## Calculated density of states near the Fermi level, maximum zone-centre phonon frequency without LO shift and volume per atom for crystals that contain molybdenum

The density of states near the Fermi level, maximum zone-centre phonon frequency without LO shift and volume per atom tabulated here were calculated for 7 crystals that contain molybdenum. The calculations used PBEsol and were run in the unnamed plane-wave code. Mean atomic masses are included for reference. They are fixed by the composition and do not come from the calculations.

| crystal | DOS within 0.2 eV of the Fermi level (states/eV per atom) | max. phonon at Γ, no LO shift (cm⁻¹) | volume per atom (Å³) | mean atomic mass (u) |
|---|---|---|---|---|
| AlMo4SiN2 (P-6m2) | 0.97 | 615 | 12.35 | 58 |
| TiMoCN (P4mm) | 0.53 | 691 | 9.79 | 42 |
| IrRuWMo (Pmmm) | 0.77 | 208 | 14.53 | 143 |
| Mo2SbP (P-6m2) | 0.61 | 409 | 16.46 | 86 |
| MoSi2 (I4/mmm) | 0.09 | 438 | 13.27 | 51 |
| AgMo (CsCl type) | 1.34 | 177 | 16.02 | 102 |
| TiCo3Rh3Mo (P4mm) | 0.79 | 266 | 12.45 | 79 |

Of the crystals listed, Mo2SbP has the largest volume per atom, at 16.46 Å³, and TiMoCN the smallest volume per atom, at 9.79 Å³. As a rule, though not without exceptions, the crystals with a larger volume per atom are also those with a higher mean atomic mass. Mo2SbP and IrRuWMo illustrate an exception: the volume per atom of Mo2SbP (16.46 Å³) is larger than that of IrRuWMo (14.53 Å³), but the mean atomic mass of Mo2SbP (86 u) is lower than that of IrRuWMo (143 u).